Calculated density of states near the Fermi level and work function are given here for 8 films that contain platinum. The method is rev-vdW-DF2, and the program is CP2K 2026.2. The crystal structures had been relaxed beforehand with PBE.

| crystal | crystal structure | film | DOS within 0.2 eV of the Fermi level (states/eV per atom) | work function (eV) |
|---|---|---|---|---|
| PdPtSi2(010) | Pmc2_1 | 6.1 Å | 0.49 | 5.2 |
| PtW(001) | Pmma | 5.0 Å | 0.78 | 5.3 |
| TiPt8(001) | I4/mmm | 7.9 Å | 1.03 | 5.4 |
| Pt2SiGe(010) | Pmc2_1 | 12.2 Å | 0.48 | 4.7 |
| YPt2Si2(100) | P4/nmm | 4.2 Å | 0.57 | 4.6 |
| PtIr(100) | C2/m | 18.0 Å | 1.36 | 5.9 |
| PdPt(110) | I4_1/amd | 8.4 Å | 2.14 | 5.4 |
| CoPtO2(11-20) | R-3m | 8.6 Å | 0.55 | 4.9 |

The table shows a tendency. As the work function grows, the density of states near the Fermi level mostly grows as well. Compare PdPtSi2(010) with YPt2Si2(100). The work function of PdPtSi2(010) is larger: 5.2 eV against 4.6 eV. The density of states near the Fermi level of PdPtSi2(010) is lower: 0.49 states/eV per atom against 0.57 states/eV per atom. At 5.9 eV, PtIr(100) has the largest work function in the table. At the other end stands YPt2Si2(100), with 4.6 eV.